The table below lists volume per atom and Poisson's ratio for 11 crystals of space group P1. All values were calculated with MACE-MPA-0 in MACE.

```
crystal       volume per atom (Å³)  Poisson's ratio
CoCuAgRh                    13.978           0.3473
Na3AgGe2S6                  25.023           0.3418
PdPt3Te7Se                  24.483           0.3415
HfSnSe2S2                   22.511           0.3347
AlIn5WO12                   12.331           0.3289
Sc7Ga5Ge6O30                12.433           0.3163
ScAl3Ga4O12                 10.762           0.2909
Al2Ga4AsP5                  21.350           0.2871
Ba4Si3GeO12                 17.064           0.2744
Si2GeSnO8                   17.698           0.2395
Si3GeC2S2O2                 16.628           0.1846
```

There is no clear link between volume per atom and Poisson's ratio among these crystals. Split the table by whether the crystals contain silicon. The 3 that do average 0.2328 in Poisson's ratio, the others 0.3236.